## Point defects in crystals that contain yttrium: calculated change in volume per atom and distance to the site's neighbours

Listed below are 13 point defects in crystals that contain yttrium together with their change in volume per atom and distance to the site's neighbours. These values were obtained from calculations with PET-OMat-S performed in UPET.

\begin{tabular}{lrrrr}
\hline
crystal & crystal structure & defect & change in volume (\%) & mean distance to neighbours (Å) \\
\hline
YPb3 & Cu3Au type & 25\% Ca & 1.003 & 3.4841 \\
YSc2In2N5 & R3m & 6.67\% C & 0.706 & 2.3676 \\
Ce2YO3 & P-3m1 & Gd-doped, cell of 24 atoms & 0.392 & 2.4121 \\
YFe3B4O12 & R32 & 4.17\% N & 0.222 & 1.4197 \\
YSc5N6 & Pmmm & Hf-doped, cell of 24 atoms & -0.014 & 2.2336 \\
Y2ZnPt & P4/mmm & 25\% Ga & -0.053 & 3.2859 \\
LaYAl2O6 & R32 & Lu-doped, cell of 40 atoms & -0.298 & 2.2363 \\
Y2Se2S & P-6m2 & Br-doped, −1\% biaxial strain in the (0001) plane, cell of 35 atoms & -0.382 & 2.6333 \\
Y3Sc3InN7 & R3m & Ga-doped, cell of 42 atoms & -0.443 & 2.3205 \\
Y4Sb2S3 & P-6m2 & 25\% Ge & -1.081 & 2.9837 \\
YN & rock salt & 6.25\% Zr & -1.474 & 2.3325 \\
YSb & rock salt & S-doped, cell of 32 atoms & -1.675 & 3.0065 \\
Y2Ge2O7 & C2/m & Ti-doped, cell of 33 atoms & -3.742 & 2.0084 \\
\hline
\end{tabular}

The values in the table gave no indication that the distance to the site's neighbours depended on the change in volume per atom in a systematic way. The largest change in volume per atom in the table was found for YPb3 with 25% Ca (1.003 %), the smallest for Ti-doped Y2Ge2O7 (-3.742 %).